Calculated defect formation energy and maximum shift of a host atom of point defects in crystals that contain lead

This table gives calculated defect formation energy and maximum shift of a host atom for 9 point defects in crystals that contain lead. The method is MACE-MPA-0, and the program is MACE 0.3.16.

| crystal | crystal structure | defect | defect formation energy (eV) | max. shift of a host atom (Å) |
|---|---|---|---|---|
| Au4PbBi | F-43m | Pb vacancy, cell of 23 atoms | 0.71 | 0.18 |
| BaTi2PbO6 | Imm2 | O vacancy (site 3 of 3), cell of 29 atoms | 4.96 | 0.12 |
| ZrPbS2F2 | – | Pb-on-Zr antisite, sheet, cell of 24 atoms | 2.90 | 1.94 |
| SrYPb6 | Fm-3m | Sr-on-Pb antisite, cell of 32 atoms | −0.22 | 0.31 |
| CdPbTe2 | R-3m | Pb-on-Cd antisite, cell of 28 atoms | −0.11 | 0.14 |
| Si6SnPb | R3m | Sn vacancy, cell of 31 atoms | 0.48 | 1.26 |
| Sr2GaIn2Pb | P3m1 | Ga interstitial, cell of 25 atoms | 0.54 | 0.68 |
| PbSe | rock salt | O interstitial, cell of 33 atoms | −0.58 | 0.55 |
| Pb5Sb | R32 | Pb vacancy (next to 10 Pb and 2 Sb), cell of 23 atoms | 0.28 | 0.35 |

The maximum shift of a host atom does not follow the defect formation energy in any clear way within this set. The largest maximum shift of a host atom belongs to the Pb-on-Zr antisite in ZrPbS2F2 (1.94 Å), the smallest maximum shift of a host atom to the O vacancy in BaTi2PbO6 (0.12 Å). The energies below are for neutral defects, measured against the pure elements as the source and sink of atoms.